Computed lattice parameter a and density of selected crystals of space group P6/mmm that contain silicon

The 9 crystals of space group P6/mmm that contain silicon in the following table were each treated with PBEsol in GPAW, and the table shows the calculated lattice parameter a and density.

```
crystal,a (Å),density (g/cm³)
LaCo3Si2,5.29,7.314
MoSi2,4.29,6.150
BaLaSi4,4.12,4.734
NaRu3Si2,5.47,6.681
NbCo6Si6,4.82,6.805
YAg3Si2,5.55,7.139
ZrFe6Si6,4.85,6.292
LaSi2,4.11,5.140
LaOs3Si2,5.56,12.752
```

- There is a general tendency for the density to rise with the lattice parameter a: a larger lattice parameter a mostly goes with a higher density.
- The trend does not hold everywhere. Compare BaLaSi4 and LaSi2, with a lattice parameter a of 4.12 Å and 4.11 Å respectively. Although BaLaSi4 has the larger lattice parameter a, its density of 4.734 g/cm³ is lower than the 5.140 g/cm³ found for LaSi2.
- Compare YAg3Si2 and LaOs3Si2. Their lattice parameters a are close, 5.55 Å and 5.56 Å, yet their densities are not: 7.139 g/cm³ for YAg3Si2 against 12.752 g/cm³ for LaOs3Si2.